We calculated the lattice parameter a and formation energy of 7 crystals of space group Fm-3m that contain oxygen with SevenNet-l3i5+D3(BJ), using SevenNet. The table shows the results.

\begin{tabular}{lrr}
\hline
crystal & a (Å) & formation energy (eV/atom) \\
\hline
Ba2SnPbO6 & 8.499 & -2.0430 \\
HfTiPb2O6 & 8.071 & -2.4817 \\
Ba2TiPbO6 & 8.332 & -2.4876 \\
Ba2LaSbO6 & 8.687 & -2.7247 \\
Ba2TiSnO6 & 8.169 & -2.7613 \\
Ba2ZrTiO6 & 8.232 & -3.2543 \\
Ba2HfTiO6 & 8.185 & -3.3253 \\
\hline
\end{tabular}

The largest lattice parameter a belongs to Ba2LaSbO6, at 8.687 Å, while HfTiPb2O6 has the smallest, at 8.071 Å. No clear connection between the lattice parameter a and the formation energy can be seen in this table. With a lattice parameter a of 8.169 Å, Ba2TiSnO6 is very close to Ba2HfTiO6 (8.185 Å), but its formation energy of -2.7613 eV/atom differs clearly from the -3.3253 eV/atom of Ba2HfTiO6.